In this experiment the density and mean nearest-neighbour distance of 10 crystals of space group Amm2 that contain silicon were computed with PBEsol, and GPAW was used for all runs. The table collects the results.

| crystal | density (g/cm³) | mean nearest-neighbour distance (Å) |
|---|---|---|
| ZrTi3Si8 | 4.359 | 2.50 |
| Si5Ge2Sn | 3.759 | 2.41 |
| TiTaSi4 | 6.598 | 2.51 |
| Si7Sn | 3.021 | 2.38 |
| TiNbSi4 | 4.895 | 2.50 |
| Zr3HfSi8 | 5.770 | 2.56 |
| TiMoSi4 | 5.103 | 2.49 |
| Si15C | 2.413 | 2.24 |
| TiVSi4 | 4.365 | 2.47 |
| PdPt5SiGe2 | 15.587 | 2.49 |

As a rule, where the mean nearest-neighbour distance is larger, the density is higher too. ZrTi3Si8 and TiMoSi4 go against this tendency: ZrTi3Si8 has the larger mean nearest-neighbour distance (2.50 Å against 2.49 Å), yet its density is lower, 4.359 g/cm³ against 5.103 g/cm³. The mean nearest-neighbour distance spans from 2.24 Å for Si15C to 2.56 Å for Zr3HfSi8. For TiVSi4 2.47 Å, TiNbSi4 2.50 Å, TiTaSi4 2.51 Å, each step down the group brings an increase in mean nearest-neighbour distance. Although TiNbSi4 (2.50 Å) and PdPt5SiGe2 (2.49 Å) hardly differ in mean nearest-neighbour distance, the density is 4.895 g/cm³ for the first and 15.587 g/cm³ for the second.